The table lists the band gap, formation energy, density and volume per atom of 11 crystals of space group P2_1/c, calculated with r2SCAN in GPAW 26.7.0.

| crystal | band gap (eV) | formation energy (eV/atom) | density (g/cm³) | volume per atom (Å³) |
|---|---|---|---|---|
| BaPbS2 | 2.0 | -1.562 | 5.4 | 31.5 |
| BaSnS2 | 2.0 | -1.512 | 4.5 | 29.8 |
| PdPtTe4 | 0.0 | -0.293 | 9.2 | 24.5 |
| LuScAl2Se6 | 0.8 | -1.343 | 5.3 | 23.3 |
| ZrS2 | 1.0 | -1.785 | 4.2 | 20.6 |
| ZnP2 | 1.0 | -0.337 | 3.6 | 19.6 |
| RuAs4 | 0.3 | -0.224 | 7.1 | 18.9 |
| PdPtAs4 | 0.0 | -0.472 | 9.2 | 18.2 |
| IrAs2 | 0.9 | -0.570 | 10.8 | 17.6 |
| RuP4 | 0.9 | -0.508 | 4.8 | 15.5 |
| HfO2 | 4.6 | -3.799 | 10.1 | 11.5 |

Averaged over the 3 crystals that contain arsenic, the band gap is 0.4 eV. The other crystals average 1.5 eV. A larger band gap is mostly accompanied by a lower formation energy.

ZnP2 deviates from this trend: its band gap (1.0 eV) exceeds that of LuScAl2Se6 (0.8 eV), yet its formation energy (-0.337 eV/atom) is higher than that of LuScAl2Se6 (-1.343 eV/atom). BaSnS2 and ZrS2 also depart from the trend. BaSnS2 has the larger band gap (2.0 eV against 1.0 eV), but its formation energy is higher than that of ZrS2 (-1.512 eV/atom against -1.785 eV/atom).